**Crystals of three elements, with band gap and volume per atom**

For each of 6 crystals of three elements, band gap and volume per atom are given. These were obtained with r2SCAN, run in VASP 6.6.1.

<table>
<tr><th>crystal</th><th>band gap (eV)</th><th>volume per atom (Å³)</th></tr>
<tr><td>ZrTi3O8 (P-42m)</td><td>2.8</td><td>10.194</td></tr>
<tr><td>YNbO4 (P2_1)</td><td>3.1</td><td>11.984</td></tr>
<tr><td>Hf2CN4 (P-3m1)</td><td>2.8</td><td>12.190</td></tr>
<tr><td>Al3SbN2 (Imm2)</td><td>0.0</td><td>14.389</td></tr>
<tr><td>MgCd7Si4 (P-43m)</td><td>0.0</td><td>21.838</td></tr>
<tr><td>TlCuTe2 (I-42d)</td><td>0.0</td><td>31.440</td></tr>
</table>

A larger band gap mostly goes with a smaller volume per atom here. The trend is not followed by YNbO4 and ZrTi3O8. The band gap of YNbO4 is larger (3.1 eV, against 2.8 eV for ZrTi3O8), while the volume per atom of YNbO4, at 11.984 Å³, is larger than the 10.194 Å³ of ZrTi3O8. The largest volume per atom is found for TlCuTe2 (31.440 Å³), the smallest for ZrTi3O8 (10.194 Å³).